We calculated the volume per atom and density of 12 crystals of two elements. The calculations used PBE+D4 and were run in VASP 6.6.1. The mean atomic mass is not a result of the calculations. It follows from the formula.

```
crystal	structure	volume per atom (Å³)	density (g/cm³)	mean atomic mass (u)
AlFe	CsCl type	11.5	5.97	41.4
WC	Cmmm	11.4	14.24	97.9
YSb	rock salt	28.8	6.07	105.3
TaN	rock salt	10.6	15.23	97.5
ScAl3	Cu3Au type	16.7	3.13	31.5
SiC	P6_3mc	10.3	3.23	20.0
ZnS	P6_3mc	19.5	4.15	48.7
PbS	Cmcm	25.5	7.78	119.6
WS2	P6_3/mmc	17.5	7.83	82.7
WC	rock salt	10.3	15.74	97.9
AlP	zinc blende	20.2	2.38	29.0
PbS	CsCl type	23.4	8.51	119.6
```

The mean atomic mass and the density tend to rise together. A higher mean atomic mass usually comes with a higher density. PbS (Cmcm) and TaN go against this. PbS (Cmcm) has a higher mean atomic mass (119.6 u against 97.5 u), yet its density is lower (7.78 g/cm³ against 15.23 g/cm³). PbS (Cmcm) is less dense than TaN, although its atoms are heavier. They take up more room. The volume per atom is 25.5 Å³ for PbS (Cmcm) and 10.6 Å³ for TaN. The 3 crystals that contain tungsten have a mean density of 12.60 g/cm³. The others have a mean of 6.27 g/cm³. Of all crystals in the table, WC (rock salt) has the highest density and AlP the lowest.